None of the numbers below were measured. The mean nearest-neighbour distance, elastic constant C13 and maximum zone-centre phonon frequency without LO shift of these 16 crystals that contain nickel were calculated with EAM in LAMMPS.

```
crystal,structure,mean nearest-neighbour distance (Å),C13 (GPa),"max. phonon at Γ, no LO shift (cm⁻¹)"
AlCoNi,P3m1,2.48,108,345.61
Fe3Co4Ni5,P4/mmm,2.51,143,310.67
Co3NiCu4,P4/mmm,2.52,121,301.60
FeNi6Pd,P4/mmm,2.50,137,299.92
AlNiCu2,P3m1,2.55,42,298.56
Ni5Pd,P-6m2,2.51,82,297.37
Al3NiCuPt,P3m1,2.55,60,293.08
Fe2CoNi2,R-3m,2.51,78,289.58
CoNi2,P-3m1,2.49,102,277.70
Ni3Ag2,R-3m,2.57,83,276.16
CoNi3Pd4,R3m,2.60,112,271.38
NiPd,P-3m1,2.57,96,267.10
Fe2Ni3Pt3,P-4m2,2.55,177,261.38
CoNiPd,I4mm,2.53,146,255.26
Ni2Pd,P6_3/mmc,2.46,56,252.48
NiAg3,P-6m2,2.74,73,213.62
```

Whatever the maximum zone-centre phonon frequency without LO shift, the elastic constant C13 seems to go its own way in this table. Of all the crystals here, Fe2Ni3Pt3 has the highest elastic constant C13 (177 GPa) and AlNiCu2 the lowest (42 GPa). CoNiPd and Ni2Pd have nearly the same maximum zone-centre phonon frequency without LO shift, 255.26 cm⁻¹ and 252.48 cm⁻¹, but clearly different elastic constants C13: 146 GPa against 56 GPa.